**Calculated effective electron mass and band gap of single layers**

Listed below are 16 single layers with their effective electron mass and band gap. These are calculated values, obtained with PBEsol in VASP 6.6.1.

| crystal | electron mass (mₑ) | band gap (eV) |
|---|---|---|
| HfSn3Se4S4 | 0.367 | 0.340 |
| SiSeS | 0.241 | 0.575 |
| AlInO3 | 0.481 | 0.716 |
| Hf2SnS6 | 0.456 | 1.021 |
| HfTe2I2 | 0.591 | 1.048 |
| Hf2SnS3O3 | 1.137 | 1.186 |
| Ga3P2N | 0.141 | 1.233 |
| Mo4Te3Se4S | 1.893 | 1.360 |
| WMo3Te2Se6 | 0.618 | 1.362 |
| Mo4Te4Se3S | 2.347 | 1.379 |
| InSiTeS2 | 0.484 | 1.516 |
| AlGaO3 | 0.400 | 1.516 |
| Ga5In3Se8 | 0.167 | 1.784 |
| InSiS3 | 0.265 | 1.993 |
| LiSbBr4 | 0.371 | 1.995 |
| SbCl3 | 0.697 | 2.785 |

At 2.347 mₑ, the effective electron mass of Mo4Te4Se3S is the largest in the table. That of Ga3P2N, at 0.141 mₑ, is the smallest. The effective electron mass does not follow the band gap in any clear way here.

The 3 crystals that contain molybdenum have a mean effective electron mass of 1.619 mₑ, the others one of 0.446 mₑ. The band gap is 1.360 eV for Mo4Te3Se4S and 1.362 eV for WMo3Te2Se6, practically the same. The effective electron mass, by contrast, is 1.893 mₑ and 0.618 mₑ respectively.